# Calculated work function and density of states near the Fermi level of films with (110) faces

The following table gives work function and density of states near the Fermi level for 19 films with (110) faces. Each value is a calculated one. The method is PBEsol, and the program is VASP.

```
crystal	crystal structure	film	work function (eV)	DOS within 0.2 eV of the Fermi level (states/eV per atom)
Hf5C2N3(110)	I4/mmm	9.1 Å	2.7	0.20
CaBi2(110)	Cmcm	9.1 Å	2.8	0.41
ScS(110)	rock salt	7.3 Å	3.2	0.55
LuSe(110)	rock salt	5.9 Å	3.2	0.60
ZrTiSi4(110)	C2/m	10.5 Å	3.2	0.41
ScInCu2(110)	Heusler	4.5 Å	4.0	0.67
Li2AgPb(110)	–	9 Å, Pb at the surface	4.0	0.39
AlInPt2(110)	–	9 Å, In at the surface	4.1	0.47
TiGa(110)	P4/mmm	3.9 Å	4.1	2.11
Hf3Ga2Ru5(110)	–	11 Å, Ga at the surface	4.6	0.36
NbAlRu2(110)	P4/mmm	8.7 Å	4.6	0.55
CoAuSb4(110)	P2/m	12.7 Å	4.7	0.38
WMo3(110)	P4/mmm	8.9 Å	4.8	0.81
Al2CuIr(110)	P4/mmm	4.2 Å	4.9	0.55
TaCo2Mo(110)	Pmmm	8.6 Å	4.9	1.24
TaNiSi(110)	half-Heusler	7.9 Å	4.9	0.42
Zn2PdPt(110)	Pmmm	8.7 Å	4.9	0.31
Au(110)	–	9 Å, Au at the surface	5.1	0.32
IrSnO4(110)	I4_1md	4.6 Å	5.9	0.78
```

The work function and the density of states near the Fermi level appear unrelated in this table. Of all crystals here, TiGa(110) has the highest density of states near the Fermi level, with 2.11 states/eV per atom. At the other end is Hf5C2N3(110), with 0.20 states/eV per atom.